Calculated band gap, mean nearest-neighbour distance, minimum optical phonon frequency and elastic constant C33 of crystals that contain selenium

We compute the band gap, mean nearest-neighbour distance, minimum optical phonon frequency and elastic constant C33 of 8 crystals that contain selenium with PBEsol, using VASP, and collect the results in the table below.

\begin{tabular}{lrrrr}
\hline
crystal & band gap (eV) & mean nearest-neighbour distance (Å) & min. optical phonon at Γ (cm⁻¹) & C33 (GPa) \\
\hline
ZnHg2Se3 (P3m1) & 0.0 & 2.5544 & 20.3 & 95 \\
Pb3Se2S (P-3m1) & 0.2 & 3.0040 & 46.4 & 80 \\
Zn2SeS (R-3m) & 0.0 & 2.5539 & -54.5 & 153 \\
BaTiSe3 (P3m1) & 0.5 & 2.6939 & 78.0 & 73 \\
Zn3HgSe4 (P3m1) & 0.2 & 2.4673 & 23.9 & 116 \\
RbLuSe2 (R-3m) & 1.8 & 2.9539 & 67.7 & 75 \\
Zn5SeS4 (R3m) & 1.6 & 2.3307 & 42.3 & 142 \\
Zn2CdTe2Se (P3m1) & 0.2 & 2.5723 & 28.6 & 93 \\
\hline
\end{tabular}

The minimum optical phonon frequency and the elastic constant C33 run in opposite directions: where the minimum optical phonon frequency is higher, the elastic constant C33 is usually lower. Zn5SeS4 and ZnHg2Se3 illustrate a departure: the minimum optical phonon frequency is 42.3 cm⁻¹ for Zn5SeS4 and 20.3 cm⁻¹ for ZnHg2Se3, but the elastic constant C33 of Zn5SeS4 (142 GPa) is higher than that of ZnHg2Se3 (95 GPa). The 5 crystals that contain zinc have a mean elastic constant C33 of 120 GPa, and the remaining ones a mean elastic constant C33 of 76 GPa. Of all entries, Zn2SeS shows the highest elastic constant C33, at 153 GPa, while BaTiSe3 shows the lowest elastic constant C33, at 73 GPa.

Negative values in the table stand for imaginary frequencies. Where one appears, the structure does not remain stable in this form.